Below are the formation energy and Fermi velocity for 11 crystals that contain copper. All values come from r2SCAN calculations that I ran in GPAW 26.7.0.

| crystal | structure | formation energy (eV/atom) | mean Fermi velocity (×10⁵ m/s) |
|---|---|---|---|
| CuTe | zinc blende | -0.07 | 6.334 |
| CuS | zinc blende | -0.29 | 5.039 |
| CuRu2Sn | Heusler | 0.13 | 4.010 |
| NiCu2Ag | P4mm | 0.15 | 5.498 |
| AlCuPd2 | Heusler | -0.63 | 7.743 |
| ZnCuIN | R3m | 0.40 | 2.952 |
| Ni2CuSn | Heusler | -0.09 | 6.491 |
| Al2CoCu | Heusler | -0.33 | 5.526 |
| MgCuO2 | R3m | -1.60 | 1.985 |
| TiTaCuRu | P4mm | -0.28 | 2.739 |
| TiCu | WC type | 0.15 | 2.915 |

Of all entries, ZnCuIN shows the highest formation energy (0.40 eV/atom), while MgCuO2 shows the lowest formation energy (-1.60 eV/atom). Fermi velocity and formation energy do not appear to be related in any obvious way here.